Each row gives the maximum gap near the Fermi level and substitution energy of one of 15 point defects in crystals that contain sulfur, as calculated with PBEsol in Quantum ESPRESSO.

```
crystal     crystal structure                                                              defect  max. gap near the Fermi level (eV)  substitution energy (eV)
Mg2Zn3HgS6               P3m1                                          In-doped, cell of 36 atoms                                0.77                      1.29
CaPbS2                   R-3m                                          Se-doped, cell of 28 atoms                                1.59                      0.25
Zn3CdSeS3                P3m1  Al-doped, +3% biaxial strain in the (0001) plane, cell of 32 atoms                                1.19                      0.56
CdS                  wurtzite                                          In-doped, cell of 36 atoms                                0.94                      0.76
Pb2TeS                   R-3m                                          Bi-doped, cell of 28 atoms                                0.25                      1.66
ZnS               zinc blende                                          Cu-doped, cell of 32 atoms                                1.86                      1.68
AlAgS2                  I-42d                                          Cu-doped, cell of 32 atoms                                1.68                     -0.11
PtSnS                   P2_13                                           N-doped, cell of 24 atoms                                0.51                      3.38
KHS                    Pmc2_1                                           P-doped, cell of 24 atoms                                1.63                      2.85
Sb4Te3S3                   P1                                          Hf-doped, cell of 30 atoms                                0.35                     -2.58
Zn2TeS                    R3m                                          Cu-doped, cell of 28 atoms                                0.43                      0.95
Zn5CdS6                  P3m1                                           P-doped, cell of 36 atoms                                1.57                      2.25
Cd2SeS                     Cm                                          As-doped, cell of 24 atoms                                0.39                      2.17
TiSn3Se2S6                 Cm                                          Br-doped, cell of 24 atoms                                0.36                     -1.02
RbYSO                    Pmm2                                          Te-doped, cell of 32 atoms                                1.07                      1.28
```

The largest maximum gap near the Fermi level in the table belongs to Cu-doped ZnS (1.86 eV), the smallest to Bi-doped Pb2TeS (0.25 eV). Here maximum gap near the Fermi level and substitution energy vary without a clear connection.

Defect energies: neutral defects, with atoms exchanged with the pure elements.